Table of density of states near the Fermi level and Fermi velocity for crystals that contain nickel

Here we list density of states near the Fermi level and Fermi velocity for 7 crystals that contain nickel. The calculations used LDA and were run in GPAW. Structure relaxation was done with PBEsol prior to the calculations listed here. The mean atomic mass is not a calculated result. It follows from the formula.

\begin{tabular}{lrrrr}
\hline
crystal & structure & DOS within 0.2 eV of the Fermi level (states/eV per atom) & mean atomic mass (u) & mean Fermi velocity (×10⁵ m/s) \\
\hline
Al2NiCu & Imm2 & 0.369 & 44.05 & 6.9 \\
Al2NiRu & Heusler & 0.404 & 53.43 & 4.5 \\
Ni2Mo & Immm & 0.702 & 71.11 & 3.9 \\
NiRu & R-3m & 1.311 & 79.88 & 3.7 \\
FeNi & CsCl type & 1.647 & 57.27 & 2.5 \\
MnCoNiPd & Pmm2 & 1.192 & 69.75 & 2.0 \\
CoNi2Rh & Heusler & 1.832 & 69.81 & 1.9 \\
\hline
\end{tabular}

Sorting by density of states near the Fermi level roughly reverses the order by Fermi velocity. Crystals with a higher density of states near the Fermi level mostly have a lower Fermi velocity. Compare NiRu and MnCoNiPd. NiRu has the higher density of states near the Fermi level, 1.311 states/eV per atom against 1.192 states/eV per atom. But its Fermi velocity is higher, 3.7 ×10⁵ m/s against 2.0 ×10⁵ m/s. CoNi2Rh has the highest density of states near the Fermi level in the table, 1.832 states/eV per atom. Al2NiCu has the lowest density of states near the Fermi level, 0.369 states/eV per atom.